Below are 10 crystals with the wurtzite structure with their elastic constant C12, lattice parameter a and elastic constant C13, calculated with r2SCAN using VASP 6.6.1.

```
crystal  C12 (GPa)   a (Å)  C13 (GPa)
HgTe          33.7  4.6447      25.39
MgTe          30.8  4.5728      25.40
HgSe          44.2  4.3783      35.43
SiSn          37.8  4.2374      24.22
HgS           51.4  4.2013      42.85
CdS           51.9  4.1676      44.57
BeSe          46.6  3.6429      29.78
BeS           56.1  3.4369      36.75
ZnO          137.3  3.2392     109.39
CuO          131.3  3.0986     141.87
```

Crystals with a higher elastic constant C12 tend to have a smaller lattice parameter a. HgTe and MgTe are an exception. HgTe has a higher elastic constant C12 than MgTe (33.7 GPa and 30.8 GPa), but a larger lattice parameter a (4.6447 Å and 4.5728 Å).